Calculations with optB88-vdW in VASP 6.6.1 provided the mean nearest-neighbour distance and density of states near the Fermi level of the 18 crystals that contain germanium collected in the following table.

| crystal | structure | mean nearest-neighbour distance (Å) | DOS within 0.2 eV of the Fermi level (states/eV per atom) |
|---|---|---|---|
| Ge2Sn5C3 | P3m1 | 2.391 | 0.245 |
| Cu2Ge | P-62m | 2.538 | 0.301 |
| Ge3Sn | P3m1 | 2.564 | 0.109 |
| WMoSi3Ge | P4mm | 2.618 | 0.114 |
| GePb4C | P3m1 | 2.652 | 0.436 |
| In2GeTe4 | R3m | 2.938 | 0.242 |
| Cu3GeTe | Pmmm | 2.467 | 0.561 |
| NbW2Si3Ge3 | I4mm | 2.679 | 0.270 |
| NbGe2 | P6_222 | 2.690 | 0.426 |
| GePb4C3 | P3m1 | 2.402 | 0.305 |
| Sc2GeTe4 | R3m | 2.864 | 0.221 |
| GeSn | wurtzite | 2.679 | 0.047 |
| Si4GeC | P3m1 | 2.197 | 0.084 |
| WSiGe | I4mm | 2.649 | 0.180 |
| CoNiGe2 | Pmc2_1 | 2.341 | 0.365 |
| TiGe | P6_3/mmc | 2.535 | 0.318 |
| Pd2PtIrGe4 | Pm | 2.500 | 0.324 |
| TaW2Si3Ge3 | I4mm | 2.676 | 0.257 |

Among the crystals in the table, In2GeTe4 has the largest mean nearest-neighbour distance, at 2.938 Å, and Si4GeC has the smallest mean nearest-neighbour distance, at 2.197 Å. The values given here reveal no systematic dependence of the mean nearest-neighbour distance on the density of states near the Fermi level. For Ge2Sn5C3 the density of states near the Fermi level is 0.245 states/eV per atom and for In2GeTe4 it is 0.242 states/eV per atom, almost the same value, while the mean nearest-neighbour distance amounts to 2.391 Å for the former and 2.938 Å for the latter.